For 6 crystals of space group R-3m, the effective hole mass and effective electron mass were calculated with PBE using FLEUR, and the results are collected in the following table. Before these calculations, the structures had been relaxed with LDA.

| crystal | hole mass (mₑ) | electron mass (mₑ) |
|---|---|---|
| GaP | 0.234 | 0.276 |
| SrCaS2 | 0.494 | 0.400 |
| Y2ScInN4 | 0.548 | 0.398 |
| YInN2 | 0.630 | 0.201 |
| SrCaO2 | 0.834 | 0.525 |
| Cs2ICl | 1.629 | 0.358 |

In this set, SrCaO2 stands at the top in effective electron mass, with 0.525 mₑ, and YInN2 at the bottom, with 0.201 mₑ. Knowing the effective electron mass of a crystal in this table does not allow a reliable guess at its effective hole mass.